For 7 crystals that contain lead the density, band gap and mean nearest-neighbour distance were computed with SCAN, using VASP, and the results are listed below. The mean atomic mass in the table is not a calculated result. It follows directly from the formula.

\begin{tabular}{lrrrrr}
\hline
crystal & structure & density (g/cm³) & mean atomic mass (u) & band gap (eV) & mean nearest-neighbour distance (Å) \\
\hline
TlPb & R-3m & 11.40 & 206 & 0.0 & 3.4753 \\
AuPb2 & I4/mcm & 13.21 & 204 & 0.0 & 3.0156 \\
K2PbPBr & Cmmm & 3.74 & 79 & 0.0 & 2.9823 \\
Si5Sn2Pb & P-42m & 4.77 & 73 & 0.2 & 2.4770 \\
CaZr2PbO6 & P4/mmm & 6.19 & 53 & 3.2 & 2.2254 \\
HfSnPb2O6 & Fm-3m & 9.88 & 81 & 3.0 & 2.2069 \\
Ti2SnPbO6 & P4/mmm & 7.16 & 52 & 1.6 & 2.1181 \\
\hline
\end{tabular}

- The 3 crystals that contain oxygen have a mean band gap of 2.6 eV, while the rest average 0.1 eV.
- On the whole, the mean nearest-neighbour distance goes down as the band gap goes up: where the band gap is larger, the mean nearest-neighbour distance is usually smaller.
- CaZr2PbO6 and Ti2SnPbO6 are a case where the trend breaks. Although CaZr2PbO6 has the larger band gap, at 3.2 eV versus 1.6 eV, its mean nearest-neighbour distance is larger, at 2.2254 Å versus 2.1181 Å.